# Fermi velocity, elastic constant C12 and Young's modulus of crystals that contain palladium

We calculated the Fermi velocity, elastic constant C12 and Young's modulus of 12 crystals that contain palladium with r2SCAN, using GPAW 26.7.0. The results are given in the table.

```
crystal     structure  mean Fermi velocity (×10⁵ m/s)  C12 (GPa)  Young's modulus (GPa)
Mg2Pd    antifluorite                            10.5       43.9                   56.2
GaPd        CsCl type                             9.2      146.2                   84.1
Au3Pd      Cu3Au type                             9.1      150.0                   71.5
Li2AlPd         F-43m                             9.0       60.5                   85.8
LiPd2Sb       Heusler                             8.6      105.5                   83.8
MnPd2Sn       Heusler                             8.3      133.8                   93.2
LiPd2Si       Heusler                             8.1      138.8                  123.8
LiPd2Ge       Heusler                             7.7      130.1                   83.8
MnPd2Sb       Heusler                             6.8      130.3                   46.7
Sc2ZnPd       Heusler                             5.3       80.6                  110.0
LuPd3      Cu3Au type                             4.5      122.2                  164.0
FePd3      Cu3Au type                             4.0      158.3                  186.5
```

The highest elastic constant C12 in the table is that of FePd3, 158.3 GPa. The lowest is that of Mg2Pd, 43.9 GPa. No clear relation between the elastic constant C12 and the Young's modulus is apparent in these data.